Calculated density and volume per atom of crystals of space group P-4m2 that contain oxygen

Below are the density and volume per atom of 15 crystals of space group P-4m2 that contain oxygen. They were calculated with r2SCAN. The program was VASP. The mean atomic mass is fixed by the composition. It was not calculated.

<table>
<tr><th>crystal</th><th>density (g/cm³)</th><th>volume per atom (Å³)</th><th>mean atomic mass (u)</th></tr>
<tr><td>HfSnO4</td><td>8.9</td><td>11.170</td><td>60.2</td></tr>
<tr><td>HfTi3O8</td><td>6.2</td><td>10.108</td><td>37.5</td></tr>
<tr><td>Ba3SrCa2Mo2O12</td><td>5.5</td><td>14.652</td><td>48.2</td></tr>
<tr><td>Hf3TiO8</td><td>9.2</td><td>10.669</td><td>59.3</td></tr>
<tr><td>HfSn3O8</td><td>8.2</td><td>11.226</td><td>55.2</td></tr>
<tr><td>MgHg3O4</td><td>8.9</td><td>16.086</td><td>86.3</td></tr>
<tr><td>Zn2SO</td><td>4.8</td><td>15.319</td><td>44.7</td></tr>
<tr><td>YNbO4</td><td>5.9</td><td>11.463</td><td>41.0</td></tr>
<tr><td>MgCd3O4</td><td>5.8</td><td>15.192</td><td>53.2</td></tr>
<tr><td>LuTaO4</td><td>10.6</td><td>11.002</td><td>70.0</td></tr>
<tr><td>SiSn3O8</td><td>2.8</td><td>25.282</td><td>42.7</td></tr>
<tr><td>Ba3Ca3InBiO2</td><td>5.2</td><td>28.096</td><td>88.8</td></tr>
<tr><td>ZrSnO4</td><td>6.6</td><td>11.457</td><td>45.7</td></tr>
<tr><td>BaLiCuO2</td><td>4.9</td><td>16.178</td><td>48.0</td></tr>
<tr><td>Hf3WO8</td><td>11.0</td><td>10.679</td><td>70.6</td></tr>
</table>

No crystal in the table has a volume per atom above that of Ba3Ca3InBiO2, which is 28.096 Å³. None has a volume per atom below that of HfTi3O8, which is 10.108 Å³. Crystals with a higher density mostly have a smaller volume per atom. MgHg3O4 and YNbO4 form an exception. MgHg3O4 has the higher density of the two, with 8.9 g/cm³ against 5.9 g/cm³. Its volume per atom, however, is larger, with 16.086 Å³ against 11.463 Å³. For MgHg3O4, the mean atomic mass is 86.3 u. For YNbO4, it is 41.0 u. This gap in mass makes MgHg3O4 denser, even with its larger volume per atom. Density is simply mean atomic mass over volume per atom. Likewise, HfSnO4 has a higher density than HfTi3O8, with 8.9 g/cm³ against 6.2 g/cm³. Despite this, the volume per atom of HfSnO4 is larger than that of HfTi3O8, with 11.170 Å³ against 10.108 Å³. HfSnO4 is denser than HfTi3O8, although its volume per atom is larger. The reason is the atomic mass. The mean atomic mass of HfSnO4 is 60.2 u, against 37.5 u for HfTi3O8. Since density is mean atomic mass over volume per atom, this explains the difference. The mean volume per atom is 19.642 Å³ for the 3 crystals that contain barium. It is 13.304 Å³ for all other crystals.